Calculated maximum shift of a host atom, maximum gap near the Fermi level and outward shift of the neighbours for point defects in crystals that contain aluminium

The table lists maximum shift of a host atom, maximum gap near the Fermi level and outward shift of the neighbours for 9 point defects in crystals that contain aluminium. All values were calculated with r2SCAN in VASP 6.6.1.

| crystal | crystal structure | defect | max. shift of a host atom (Å) | max. gap near the Fermi level (eV) | mean outward shift of neighbours (Å) |
|---|---|---|---|---|---|
| AlGa2In3P6 | P3m1 | P-on-In antisite (site 2 of 3), cell of 36 atoms | 0.20 | 0.33 | -0.100 |
| Al2In4SbAs5 | Cm | As vacancy (site 4 of 5), cell of 35 atoms | 0.44 | 0.48 | -0.200 |
| Al2GaSb3 | P3m1 | Al vacancy (site 2 of 2), cell of 23 atoms | 0.23 | 0.51 | -0.191 |
| AlIn4As4P | Cm | Al-on-In antisite (site 4 of 4), cell of 30 atoms | 0.15 | 0.71 | -0.146 |
| Al3GaSbAs3 | R3m | Ga vacancy, cell of 31 atoms | 0.61 | 0.84 | -0.214 |
| Al3In2Sb3As2 | Cm | Al-on-In antisite (next to 1 As and 3 Sb), cell of 30 atoms | 0.13 | 0.95 | -0.131 |
| InAlN2 | P3m1 | In-on-Al antisite, cell of 36 atoms | 0.21 | 1.31 | 0.210 |
| MgAl2S4 | spinel | Al-on-Mg antisite, cell of 28 atoms | 0.12 | 2.78 | -0.112 |
| Al5GaN6 | P3m1 | Al-on-Ga antisite, cell of 48 atoms | 0.06 | 4.32 | -0.050 |

Compare maximum shift of a host atom and outward shift of the neighbours. In most cases, the crystal with the larger maximum shift of a host atom has the smaller outward shift of the neighbours. Compare the In-on-Al antisite in InAlN2 with the Al-on-In antisite in Al3In2Sb3As2. The In-on-Al antisite in InAlN2 has the larger maximum shift of a host atom: 0.21 Å against 0.13 Å. Its outward shift of the neighbours is larger, though: 0.210 Å against -0.131 Å. 4 crystals here contain antimony. Their mean outward shift of the neighbours is -0.184 Å. For the others, it is -0.040 Å.